Point defects in crystals that contain hafnium: maximum shift of a host atom and defect formation energy

This table summarizes maximum shift of a host atom and defect formation energy of 9 point defects in crystals that contain hafnium, as computed at the PET-OMat-S+D3(BJ) level with UPET.

```
crystal        crystal structure                                      defect  max. shift of a host atom (Å)  defect formation energy (eV)
ZrHfO4                    P2_1/m                Zr vacancy, cell of 23 atoms                           0.70                         16.28
HfSiGe2Sn4O16               Fmmm  Sn vacancy (site 2 of 2), cell of 23 atoms                           0.06                         11.55
CaHfO2F2                     R3m                Ca vacancy, cell of 23 atoms                           0.42                         10.02
HfSeS                     P2_1/m                Se vacancy, cell of 23 atoms                           0.30                          3.11
ZrHf2Se2S4                  C2/m                Se vacancy, cell of 26 atoms                           0.26                          3.01
Hf2SeS3                     P3m1           Se interstitial, cell of 25 atoms                           1.15                          1.90
HfSn3S8                       Cm   S vacancy (site 1 of 8), cell of 23 atoms                           0.63                          1.85
ZrHf2Se3S3                  P3m1           Cu interstitial, cell of 37 atoms                           0.24                          0.30
HfSnS4                      Imma         Hf-on-Sn antisite, cell of 24 atoms                           0.08                         -3.60
```

The tabulated values show no consistent link between maximum shift of a host atom and defect formation energy. Defect energies are for neutral defects, with atoms exchanged with the pure elements.